The table lists 10 crystals that contain barium. For each one it gives the maximum atomic spin moment and volume per atom. All values were calculated with PBE+U in VASP.

| crystal | structure | max. spin moment of an atom (μB) | volume per atom (Å³) |
|---|---|---|---|
| BaSr3Ni4F16 | Cm | 1.8 | 14.28 |
| Ba5Nb2V2O15 | P-3m1 | 0.0 | 14.23 |
| BaNaV2F11 | I4/m | 1.0 | 12.37 |
| KBa2Fe3O6 | Fmmm | 3.7 | 16.61 |
| BaNaCoF6 | Cc | 3.3 | 16.66 |
| Ba5V3Ni2O14 | P-3m1 | 1.8 | 14.99 |
| Ba3InCoO6 | R-3c | 0.0 | 15.54 |
| BaLa2FeO5 | P4/mbm | 3.7 | 15.91 |
| Ba2CrMoO6 | I4/mmm | 2.9 | 13.35 |
| Ba2MnAs2O9 | P2_1/m | 3.1 | 15.59 |

The volume per atom is largest for BaNaCoF6 (16.66 Å³) and smallest for BaNaV2F11 (12.37 Å³). As a rule, a larger volume per atom comes with a larger maximum atomic spin moment. There may be exceptions. Not all crystals follow it. Ba3InCoO6 has a larger volume per atom than Ba2CrMoO6, 15.54 Å³ versus 13.35 Å³. Its maximum atomic spin moment, however, is smaller: 0.0 μB versus 2.9 μB. For Ba3InCoO6 and Ba2MnAs2O9, the volume per atom is close: 15.54 Å³ versus 15.59 Å³. The maximum atomic spin moment is not close: 0.0 μB versus 3.1 μB.